Each row gives the calculated distance to the site's neighbours and gap between filled and empty levels of one of 8 silicon-doped crystals (r2SCAN, the unnamed code).

```
crystal	crystal structure	defect	mean distance to neighbours (Å)	gap between filled and empty levels (eV)
GaInTe2	I4/mcm	Si-doped, cell of 32 atoms	2.5569	0.00
Ga2Te3	I4_1md	Si-doped, cell of 30 atoms	2.6087	0.00
Al3Ga2Sb5	C2	Si-doped, cell of 30 atoms	2.6421	0.00
RbGaSbH	P3m1	Si-doped, cell of 36 atoms	2.4679	0.00
Ca3SnO	Pm-3m	Si-doped, cell of 40 atoms	3.3633	0.15
ZnGeAs2	I-42d	Si-doped, cell of 40 atoms	2.3734	0.70
BaO2	I4/mmm	Si-doped, cell of 24 atoms	1.6541	0.95
Y2CN2O2	P6_3/mmc	Si-doped, cell of 42 atoms	1.5718	2.42
```

In most pairs of crystals, the one with the larger distance to the site's neighbours has the smaller gap between filled and empty levels. The trend fails for Si-doped Ca3SnO against Si-doped GaInTe2. With the larger distance to the site's neighbours (3.3633 Å against 2.5569 Å), Si-doped Ca3SnO has the larger gap between filled and empty levels (0.15 eV against 0.00 eV).